Band gaps of crystals of space group P3m1 that contain oxygen

The table lists the band gaps of 13 crystals of space group P3m1 that contain oxygen, calculated with PBE0 in VASP. Geometries were relaxed with PBE in a preceding step. No calculation enters the mean atomic mass, which follows from the formula.

```
crystal,mean atomic mass (u),band gap (eV)
ScInO3,42,4.1
LuScO3,54,6.0
ZrHfSnO6,54,4.6
YScO3,36,6.0
ZnCdO2,52,2.0
ZrHfTiO6,46,4.1
LaYO3,55,6.3
NaMn7O7F,34,0.8
MgZnCdO3,42,3.2
ZnSnO2,54,2.0
Zn5CdO6,45,2.4
ScBiO3,60,2.9
MgZnO2,30,3.9
```

No clear trend links band gap and mean atomic mass across these crystals. The 5 crystals that contain zinc have a mean band gap of 2.7 eV, the others one of 4.3 eV.